### Crystals that contain manganese: computed formation energy and maximum atomic spin moment

The table lists formation energy and maximum atomic spin moment for 18 crystals that contain manganese, calculated at the PBE+U level with VASP 6.6.1.

| crystal | structure | formation energy (eV/atom) | max. spin moment of an atom (μB) |
|---|---|---|---|
| YNbMnO6 | P312 | -2.94 | 3.06 |
| VMnZn2F10 | P2_1/c | -2.80 | 3.85 |
| NaMnMo2O8 | C2/c | -2.07 | 3.88 |
| MnAl2O4F | P3_2 | -2.81 | 3.94 |
| MnFeAgO4 | Pnma | -1.30 | 4.16 |
| NaMnAgO2 | Cccm | -1.22 | 4.43 |
| Li6MnO4 | P4_2/nmc | -2.08 | 4.50 |
| Nb2Mn2NiO8 | C2/c | -2.47 | 4.57 |
| SrMn2Si2O7 | Cmcm | -2.94 | 4.58 |
| MnTlPO4 | P2_1/c | -2.30 | 4.62 |
| MnFe2B2O6 | Pnnm | -2.24 | 4.62 |
| MnAu2F8 | P2_1/c | -1.86 | 4.63 |
| MnNi7O12 | Im-3 | -0.94 | 4.64 |
| Mn2Sb2O7 | Fd-3m | -1.95 | 4.66 |
| Rb4MnCo3F12 | Cmmm | -2.72 | 4.67 |
| MnHgF4 | I4/mcm | -2.30 | 4.69 |
| ZrMnInF7 | Cmcm | -3.35 | 4.69 |
| MnGaF5 | Cmcm | -2.94 | 4.69 |

The maximum atomic spin moment and the formation energy show no clear relation in this table. The maximum atomic spin moment barely separates MnFe2B2O6 (4.62 μB) from MnNi7O12 (4.64 μB). The formation energy does: -2.24 eV/atom against -0.94 eV/atom. The mean formation energy is -2.68 eV/atom for the 7 crystals that contain fluorine and -2.04 eV/atom for all others.